This report covers 13 crystals that contain fluorine. Their band gaps were obtained from HSE06+D3(BJ) calculations carried out with VASP. The crystal structures were relaxed beforehand with PBE, a different method from the one used for these values. The mean atomic mass in the table is not a result of the calculations but follows directly from the formula.

| crystal | band gap (eV) | mean atomic mass (u) |
|---|---|---|
| NaF (rock salt) | 8.259 | 21.0 |
| CsCdF3 (cubic perovskite) | 5.310 | 60.5 |
| CsPbF3 (cubic perovskite) | 4.028 | 79.4 |
| SrCuF3 (P2/m) | 4.000 | 41.6 |
| CaCuF3 (P2/m) | 3.878 | 32.1 |
| LiAgF2 (P6_3/mmc) | 3.501 | 38.2 |
| LiAgF2 (P3m1) | 3.400 | 38.2 |
| MgCuF3 (P2/m) | 3.392 | 29.0 |
| LiAgF2 (I-42d) | 3.261 | 38.2 |
| CsSnF3 (cubic perovskite) | 2.572 | 61.7 |
| CsHgF3 (cubic perovskite) | 2.446 | 78.1 |
| CdCuF3 (P2/m) | 2.382 | 46.6 |
| In2H2ClF3 (Fmmm) | 1.388 | 40.5 |

Among these crystals, In2H2ClF3 has the smallest band gap, 1.388 eV, while NaF has the largest band gap, 8.259 eV. We looked for a trend between the band gap and the mean atomic mass here and found none worth stating. With nearly equal band gap (4.028 eV and 4.000 eV), CsPbF3 and SrCuF3 still end up with quite different values of the mean atomic mass, 79.4 u and 41.6 u. Moving one element down its group gives the series MgCuF3 3.392 eV, CaCuF3 3.878 eV, SrCuF3 4.000 eV, and the band gap increases at every step.